Using the unnamed code with r2SCAN+rVV10, the defect formation energy, maximum gap near the Fermi level and outward shift of the neighbours of 11 point defects in crystals that contain oxygen were calculated, and they are listed in the following table.

| crystal | crystal structure | defect | defect formation energy (eV) | max. gap near the Fermi level (eV) | mean outward shift of neighbours (Å) |
|---|---|---|---|---|---|
| LaY3O6 | P3m1 | Y vacancy (site 2 of 3), cell of 29 atoms | 14.32 | 4.177 | 0.18 |
| Cu2SO4 | Fddd | S-on-Cu antisite, cell of 28 atoms | 1.00 | 1.322 | 0.16 |
| MnNiHO3 | Cmc2_1 | Mn vacancy, cell of 23 atoms | 6.29 | 0.591 | 0.13 |
| SiGeO4 | Cmmm | Ge-on-Si antisite, cell of 24 atoms | 3.24 | 4.008 | 0.06 |
| ScAl3O6 | R3 | O vacancy (site 1 of 2), cell of 39 atoms | 7.44 | 2.922 | −0.01 |
| NiWO4 | P2/c | W-on-Ni antisite, cell of 24 atoms | 1.26 | 1.071 | −0.01 |
| Mg2VO3 | Immm | O vacancy (site 2 of 2), cell of 47 atoms | 6.57 | 2.153 | −0.02 |
| In2O3 | Pbcn | O vacancy (site 1 of 2), cell of 39 atoms | 4.38 | 1.281 | −0.03 |
| TiO2 | Fd-3m | Ti vacancy, cell of 23 atoms | 9.02 | 2.928 | −0.05 |
| YNbO4 | C2/c | O vacancy (3-fold site), cell of 23 atoms | 6.55 | 2.914 | −0.13 |
| CaCl2O4 | – | Cl vacancy, sheet, cell of 27 atoms | 0.99 | 1.570 | −0.38 |

The outward shift of the neighbours ranges from −0.38 Å for the Cl vacancy in CaCl2O4 to 0.18 Å for the Y vacancy in LaY3O6. Comparing the outward shift of the neighbours with the defect formation energy across the table reveals no clear pattern.

Only neutral defects are considered, and each energy assumes that atoms are exchanged with the pure elements.